**Computed elastic constant C12 and lattice parameter c for a set of crystals of space group I422 that contain gold**

For 7 crystals of space group I422 that contain gold, the elastic constant C12 and lattice parameter c were calculated with MACE-MPA-0 using MACE, and the results are collected in the table below.

\begin{tabular}{lrr}
\hline
crystal & C12 (GPa) & c (Å) \\
\hline
Zr4CoAu & 126.95 & 5.3585 \\
In4CuAu & 49.93 & 5.4505 \\
Na4MgAu & 13.96 & 5.4732 \\
NiAuPb4 & 50.80 & 5.6541 \\
CoAuPb4 & 50.71 & 5.7019 \\
AgAuPb4 & 42.25 & 5.8488 \\
AuRhBi4 & 59.24 & 6.0036 \\
\hline
\end{tabular}

The lattice parameter c does not appear to follow the elastic constant C12 in any consistent way here. Of the crystals listed, Zr4CoAu has the highest elastic constant C12 (126.95 GPa) and Na4MgAu the lowest (13.96 GPa).